The table gives substitution energy, change in volume per atom and gap between filled and empty levels for 6 germanium-doped crystals, calculated with SG4 in VASP 6.6.1.

| crystal | crystal structure | defect | substitution energy (eV) | change in volume (%) | gap between filled and empty levels (eV) |
|---|---|---|---|---|---|
| ZnCuAgSiTe4 | I-4 | Ge-doped, cell of 32 atoms | 0.0 | 0.6 | 0.000 |
| Ca3SnO | Pm-3m | Ge-doped, cell of 40 atoms | 0.4 | -0.8 | 0.000 |
| CdCu2SiS4 | Pmn2_1 | Ge-doped, cell of 32 atoms | 0.9 | 0.8 | 0.948 |
| SrSnO3 | Imma | Ge-doped, cell of 30 atoms | 0.2 | -2.7 | 1.687 |
| SrSiO3 | cubic perovskite | Ge-doped, cell of 40 atoms | 2.8 | 1.6 | 2.292 |
| ZrSiO4 | I4_1/amd | Ge-doped, cell of 36 atoms | 3.7 | 1.3 | 4.694 |

As a rule, though not in every case, the crystals with a higher substitution energy also have a larger change in volume per atom. An exception is Ge-doped Ca3SnO. Its substitution energy, 0.4 eV, is higher than that of Ge-doped ZnCuAgSiTe4, 0.0 eV, but its change in volume per atom, -0.8 %, is smaller than the 0.6 % of Ge-doped ZnCuAgSiTe4. The change in volume per atom is largest for Ge-doped SrSiO3 and smallest for Ge-doped SrSnO3.